The table below lists the density and lattice parameter a of 16 crystals with the rutile structure, all calculated with PET-OMat-S in UPET.

| crystal | density (g/cm³) | a (Å) |
|---|---|---|
| MgO2 | 2.56 | 4.8226 |
| MgF2 | 3.04 | 4.6925 |
| VS2 | 3.63 | 5.7571 |
| MnF2 | 3.73 | 4.9760 |
| FeF2 | 4.06 | 4.8105 |
| SnF2 | 4.37 | 5.5542 |
| NiF2 | 4.65 | 4.7087 |
| SnSe2 | 5.28 | 6.5678 |
| MoO2 | 5.91 | 4.7009 |
| RhO2 | 7.03 | 4.5263 |
| BiO2 | 8.34 | 5.2053 |
| PbO2 | 8.92 | 5.0976 |
| TaO2 | 9.86 | 4.9879 |
| ReO2 | 10.95 | 4.9473 |
| PtO2 | 11.14 | 4.5930 |
| IrO2 | 11.31 | 4.5428 |

As for density and lattice parameter a, the table gives no sign that one tracks the other. SnSe2 tops the list for lattice parameter a with 6.5678 Å, while RhO2 comes last with 4.5263 Å.